We start with 8 crystals of two elements. Their band gap and effective electron mass were calculated with PBE in PySCF 2.15.1, and the table shows the results. The structures themselves come from an earlier relaxation with r2SCAN, not from the method used for the properties. The mean atomic mass was not obtained from the calculations but simply worked out from each formula.

```
crystal            mean atomic mass (u)  band gap (eV)  electron mass (mₑ)
CsI (CsCl type)                  129.91            3.8               0.283
SrS (rock salt)                   59.84            2.9               0.455
SiC (zinc blende)                 20.05            1.4               0.281
Li3N (P6_3/mmc)                    8.71            1.2               0.298
Li3P (P6_3/mmc)                   12.95            0.7               0.282
Li3As (P6_3/mmc)                  23.94            0.7               0.287
TiC (zinc blende)                 29.94            0.4               0.536
PbS (rock salt)                  119.63            0.3               0.125
```

Of all the crystals in the table, TiC has the largest effective electron mass, at 0.536 mₑ, and PbS the smallest effective electron mass, at 0.125 mₑ. We looked for a connection between effective electron mass and band gap in these data but found none that is clear. The series Li3N 0.298 mₑ, Li3P 0.282 mₑ, Li3As 0.287 mₑ shows no steady group trend: as the element that changes moves down its group, the effective electron mass goes up at some steps and down at others. It is worth knowing that PBE usually gives band gaps smaller than those found by measurement.